### Distance to the site's neighbours, maximum atomic spin moment and change in volume per atom of point defects in crystals that contain nickel from calculation

Calculated distance to the site's neighbours, maximum atomic spin moment and change in volume per atom of 10 point defects in crystals that contain nickel are collected in the table. All values were obtained with PBEsol in VASP 6.6.1.

```
crystal   crystal structure                                           defect  mean distance to neighbours (Å)  max. spin moment of an atom (μB)  change in volume (%)
Fe3CoNi2               P3m1                                         16.7% Pt                            2.635                               2.7                  2.89
AlNi              CsCl type                       Ti-doped, cell of 32 atoms                            2.601                               0.6                  2.52
Ni                      fcc                                           3.7% W                            2.471                               0.6                  1.69
ZrNi5                 F-43m                                            5% Ag                            2.814                               0.1                  1.65
Mg3NiF8                P2/m                                          12.5% O                            2.012                               1.7                  1.19
MnNi3            Cu3Au type                       Al-doped, cell of 32 atoms                            2.484                               3.1                  0.19
MnFeNi6              P4/mmm  8.33% Li, −2% biaxial strain in the (001) plane                            2.482                               3.3                  0.10
FeNi2                I4/mmm                                         11.1% Co                            2.456                               2.6                 −0.16
MgNi4O8                R-3m                                          3.12% N                            1.862                               1.3                 −0.23
NaNiO2                 C2/m                                            25% N                            1.914                               0.7                 −1.65
```

Crystals with a larger distance to the site's neighbours tend to have a larger change in volume per atom as well. ZrNi5 with 5% Ag departs from this trend. Its distance to the site's neighbours is larger than that of Ti-doped AlNi (2.814 Å against 2.601 Å), yet its change in volume per atom is smaller (1.65 % against 2.52 %). The distance to the site's neighbours of Ni with 3.7% W (2.471 Å) is close to that of FeNi2 with 11.1% Co (2.456 Å), whereas their change in volume per atom differs clearly, 1.69 % compared with −0.16 %. Of the crystals in the table, ZrNi5 with 5% Ag has the largest distance to the site's neighbours (2.814 Å) and MgNi4O8 with 3.12% N the smallest distance to the site's neighbours (1.862 Å).